This table gives calculated Young's modulus, density, elastic constant C44 and elastic constant C11 for 7 crystals that contain iron. The method is PBEsol, and the calculations were done in GPAW.

```
crystal,structure,Young's modulus (GPa),density (g/cm³),C44 (GPa),C11 (GPa)
TiAlFeCo,F-43m,331.9,6.62,134.9,386.7
HfInFeCo,F-43m,256.5,11.67,111.0,301.4
GaFe2Co3,P4/mmm,254.6,8.77,139.6,281.3
GaFe,CsCl type,230.0,8.81,132.0,264.8
Fe3Si,Cu3Au type,190.2,7.33,128.5,246.9
GaFe3,Fm-3m,178.4,8.52,150.8,222.8
VFeSb,half-Heusler,178.1,8.08,51.3,309.6
```

Among these crystals, HfInFeCo has the highest density (11.67 g/cm³) and TiAlFeCo the lowest density (6.62 g/cm³). Between the elastic constant C11 and the density, this table shows no clear connection.